Crystals of space group Fmm2 that contain sulfur: formation energy and lattice parameter c

For each of 6 crystals of space group Fmm2 that contain sulfur, formation energy and lattice parameter c are given. These were obtained with PET-OMAD-S, run in UPET 0.3.1.

<table>
<tr><th>crystal</th><th>formation energy (eV/atom)</th><th>c (Å)</th></tr>
<tr><td>Ga2Tl2TeSe2S</td><td>-0.485</td><td>11.36</td></tr>
<tr><td>In4Te2SeS</td><td>-0.327</td><td>11.44</td></tr>
<tr><td>Pb2Se3S</td><td>-0.313</td><td>8.94</td></tr>
<tr><td>Sn2Se3S</td><td>-0.230</td><td>8.87</td></tr>
<tr><td>Ge2Se3S</td><td>-0.059</td><td>8.55</td></tr>
<tr><td>Si2Se3S</td><td>0.108</td><td>8.56</td></tr>
</table>

The formation energy ranges from -0.485 eV/atom for Ga2Tl2TeSe2S to 0.108 eV/atom for Si2Se3S. A larger lattice parameter c mostly goes with a lower formation energy here. Against this trend, the formation energy of In4Te2SeS (-0.327 eV/atom) is higher than that of Ga2Tl2TeSe2S (-0.485 eV/atom), even though the lattice parameter c of In4Te2SeS (11.44 Å) is larger than that of Ga2Tl2TeSe2S (11.36 Å). A steady fall in formation energy is seen as one element moves down its group: Si2Se3S 0.108 eV/atom, Ge2Se3S -0.059 eV/atom, Sn2Se3S -0.230 eV/atom, Pb2Se3S -0.313 eV/atom.